### Crystals that contain zinc: band gap, density and mean nearest-neighbour distance

With MS2 in GPAW, the band gap, density and mean nearest-neighbour distance were calculated for 7 crystals that contain zinc. The table collects the results. Mean atomic masses are derived from the formulas and do not come from the calculations.

| crystal | mean atomic mass (u) | band gap (eV) | density (g/cm³) | mean nearest-neighbour distance (Å) |
|---|---|---|---|---|
| MgZnSeS (P3m1) | 50.18 | 2.217 | 3.66 | 2.43 |
| ZnCu (R-3m) | 64.46 | 0.000 | 8.74 | 2.51 |
| ZnSe (wurtzite) | 72.18 | 1.731 | 5.31 | 2.45 |
| ZnSe (zinc blende) | 72.18 | 1.683 | 5.30 | 2.45 |
| Zn5HgS6 (Pm) | 59.99 | 1.627 | 4.83 | 2.35 |
| Y2ZnCu (Heusler) | 76.68 | 0.000 | 5.94 | 3.03 |
| ZnCu2Ge (Heusler) | 66.28 | 0.000 | 8.38 | 2.57 |

At the top end of the density range stands ZnCu with 8.74 g/cm³. The bottom end is MgZnSeS with 3.66 g/cm³. A higher density usually comes with a smaller band gap in this table, with some exceptions. Against this tendency, ZnSe (wurtzite) has a higher density than Zn5HgS6 (5.31 g/cm³ against 4.83 g/cm³) but a larger band gap (1.731 eV against 1.627 eV). Averaged over the 3 crystals that contain copper, the density is 7.69 g/cm³, against 4.78 g/cm³ for the rest.